### Calculated net spin moment per atom and mean nearest-neighbour distance across crystals that contain iron

For 18 crystals that contain iron, we calculated net spin moment per atom and mean nearest-neighbour distance with PBE as implemented in VASP, and the results are collected below. The mean atomic mass simply comes from the formula and is not an output of the calculations.

| crystal | mean atomic mass (u) | net moment per atom (μB) | mean nearest-neighbour distance (Å) |
|---|---|---|---|
| FeNi2 (Cmcm) | 57.7 | 1.325 | 2.483 |
| FeNi3Pt4 (P-4m2) | 126.5 | 0.751 | 2.603 |
| FeCoCuPb (F-43m) | 96.4 | 1.004 | 2.679 |
| LiHfFeO4 (I-4m2) | 43.6 | 0.000 | 2.039 |
| Fe2Pd3Pt3 (Fmm2) | 127.0 | 0.985 | 2.711 |
| FePd2 (P-3m1) | 89.6 | 1.213 | 2.635 |
| FeNi3O4 (Pm-3m) | 37.0 | 1.244 | 2.126 |
| CdFe3Sn (R3m) | 79.7 | 1.287 | 2.574 |
| Fe3Co (C2/m) | 56.6 | 0.000 | 2.422 |
| Ta2MnFeO8 (Cm) | 50.1 | 0.680 | 1.910 |
| MnFeNi3Pd3 (Amm2) | 75.8 | 1.198 | 2.587 |
| Fe2CoPt (Immm) | 91.4 | 1.946 | 2.478 |
| FeB (Cmcm) | 33.3 | 0.693 | 1.971 |
| Fe3Rh3AsP2 (Pm) | 68.1 | 0.694 | 2.349 |
| MnFeNi3Pd3 (P-4m2) | 75.8 | 1.206 | 2.624 |
| Fe6NiCu (P4/mmm) | 57.2 | 1.998 | 2.474 |
| ScFeO3 (R32) | 29.8 | 0.998 | 2.030 |
| Mn2FeNi4Pt (P4mm) | 74.4 | 1.573 | 2.520 |

- The mean atomic mass and the mean nearest-neighbour distance move in the same direction for most of these crystals, with a higher mean atomic mass generally meaning a larger mean nearest-neighbour distance.
- Look at Fe2CoPt and MnFeNi3Pd3 (Amm2) to see that the rule is not strict: Fe2CoPt has a higher mean atomic mass (91.4 u against 75.8 u), but a smaller mean nearest-neighbour distance (2.478 Å against 2.587 Å).
- Looking at the mean nearest-neighbour distance, Fe2Pd3Pt3 sits at the top with 2.711 Å, while Ta2MnFeO8 is at the bottom with 1.910 Å.